Poisson's ratio and longitudinal speed of sound of crystals of space group R-3m from calculation

For 10 crystals of space group R-3m, the following table gives the Poisson's ratio and longitudinal speed of sound. These values come from calculations with PET-OMAD-S, carried out in UPET.

```
crystal   Poisson's ratio  longitudinal speed of sound (km/s)
YSc4N5              0.185                                 9.1
VMo2B6              0.197                                 8.5
NaTaN2              0.222                                 5.7
Nb5Al2C3            0.236                                 6.9
Ca2PBr              0.238                                 4.7
Sr2BrN              0.248                                 4.3
CdGeN2              0.325                                 5.9
Pb2NCl              0.328                                 3.2
CuAg                0.358                                 4.3
Al2Cu5Ag            0.400                                 4.6
```

- A general trend links the two properties, in that a higher longitudinal speed of sound usually comes with a lower Poisson's ratio.
- A counterexample is provided by CdGeN2, whose longitudinal speed of sound of 5.9 km/s is higher than the 4.7 km/s of Ca2PBr, while its Poisson's ratio (0.325) is nevertheless higher than the 0.238 of Ca2PBr.
- Of all the crystals in the table, YSc4N5 has the highest longitudinal speed of sound, at 9.1 km/s, whereas Pb2NCl has the lowest longitudinal speed of sound, at 3.2 km/s.